Calculations with r2SCAN+SOC, performed in VASP, yield the Poisson's ratio, Debye temperature and lattice parameter a of the 6 crystals with the rock-salt structure listed below.

| crystal | Poisson's ratio | elastic Debye temperature (K) | a (Å) |
|---|---|---|---|
| AlN | 0.16 | 1243 | 4.03 |
| ScN | 0.19 | 916 | 4.51 |
| InN | 0.26 | 515 | 4.66 |
| YSb | 0.24 | 278 | 6.21 |
| YBi | 0.25 | 224 | 6.31 |
| TlCl | 0.36 | 111 | 6.42 |

Crystals with a higher Poisson's ratio tend to have a lower Debye temperature. Of InN and YSb, it is InN that has the higher Poisson's ratio (0.26, against 0.24 for YSb). Its Debye temperature, however, is higher: 515 K against 278 K. The mean Poisson's ratio is 0.20 over the 3 crystals that contain nitrogen and 0.28 over the remaining ones. Of all crystals listed, TlCl has the highest Poisson's ratio (0.36) and AlN the lowest (0.16).